Here are 6 crystals of space group Amm2 with their effective electron mass, minimum direct gap and mean nearest-neighbour distance. These values come from PBE calculations run in VASP.

```json
[
  {"crystal": "AlIn3P4", "electron mass (mₑ)": 0.084, "minimum direct gap (eV)": 0.931, "mean nearest-neighbour distance (Å)": 2.48},
  {"crystal": "AlGaIn6S8", "electron mass (mₑ)": 0.529, "minimum direct gap (eV)": 1.136, "mean nearest-neighbour distance (Å)": 2.50},
  {"crystal": "RbNa2S3", "electron mass (mₑ)": 0.546, "minimum direct gap (eV)": 1.587, "mean nearest-neighbour distance (Å)": 2.58},
  {"crystal": "MgCd2PbO4", "electron mass (mₑ)": 0.717, "minimum direct gap (eV)": 1.594, "mean nearest-neighbour distance (Å)": 2.14},
  {"crystal": "NbInSn2O6", "electron mass (mₑ)": 0.803, "minimum direct gap (eV)": 2.255, "mean nearest-neighbour distance (Å)": 2.01},
  {"crystal": "MgBe3O4", "electron mass (mₑ)": 0.486, "minimum direct gap (eV)": 5.271, "mean nearest-neighbour distance (Å)": 1.67}
]
```

In this set, RbNa2S3 has the largest mean nearest-neighbour distance, 2.58 Å, and MgBe3O4 the smallest, 1.67 Å. There is a general tendency for the mean nearest-neighbour distance to be smaller when the minimum direct gap is larger, but it is a tendency, not a strict rule. RbNa2S3 and AlIn3P4 go against the trend. The minimum direct gap is larger for RbNa2S3 (1.587 eV versus 0.931 eV), but the mean nearest-neighbour distance of RbNa2S3 (2.58 Å) is larger than that of AlIn3P4 (2.48 Å). Keep in mind that calculations like these do not tell you whether all of these crystals can be made. Some of them exist only on paper.